We ran PET-OMat-S calculations in UPET 0.3.1 for 16 silicon-doped crystals that contain nitrogen. The table shows the resulting change in volume per atom and distance to the site's neighbours.

| crystal | crystal structure | defect | change in volume (%) | mean distance to neighbours (Å) |
|---|---|---|---|---|
| GaAlN2 | I-42d | Si-doped, cell of 32 atoms | −1.09 | 1.7926 |
| GaN | wurtzite | Si-doped, cell of 36 atoms | −1.16 | 1.7983 |
| YGa6InN8 | P-42m | Si-doped, cell of 32 atoms | −1.47 | 1.8077 |
| Ga5InN6 | P3m1 | Si-doped, cell of 36 atoms | −0.66 | 1.8094 |
| ScAl3N4 | P3m1 | Si-doped, cell of 32 atoms | −1.06 | 1.8110 |
| B6Sb5N | P31m | Si-doped, cell of 36 atoms | 2.59 | 1.8591 |
| V3Ga3N8 | Pm | Si-doped, cell of 28 atoms | 1.47 | 1.8723 |
| AlN | rock salt | Si-doped, cell of 54 atoms | −0.78 | 1.9591 |
| Sc3In2N5 | R-3m | Si-doped, cell of 30 atoms | −3.03 | 2.0358 |
| YScInN3 | Imm2 | Si-doped, −1% biaxial strain in the (100) plane, cell of 30 atoms | −0.43 | 2.1163 |
| AlGa7N8 | Cm | Si-doped, cell of 48 atoms | 3.32 | 2.2487 |
| Al2AsN | P3m1 | Si-doped, cell of 36 atoms | 4.32 | 2.4179 |
| ScAlN2 | P3m1 | Si-doped, cell of 36 atoms | 4.35 | 2.4331 |
| AlGaAsN | Pmm2 | Si-doped, cell of 32 atoms | 4.42 | 2.4498 |
| Ga2In3N5 | R3m | Si-doped, cell of 30 atoms | 4.25 | 2.4716 |
| YSc2InN4 | I-4m2 | Si-doped, cell of 32 atoms | 5.13 | 2.5621 |

Of all entries, Si-doped YSc2InN4 has the largest change in volume per atom, 5.13 %. Si-doped Sc3In2N5 has the smallest one, −3.03 %. Crystals with a larger change in volume per atom mostly have a larger distance to the site's neighbours as well. Si-doped Ga5InN6 breaks the pattern when set beside Si-doped Sc3In2N5. Its change in volume per atom is larger (−0.66 % against −3.03 %). Its distance to the site's neighbours, however, is smaller (1.8094 Å against 2.0358 Å).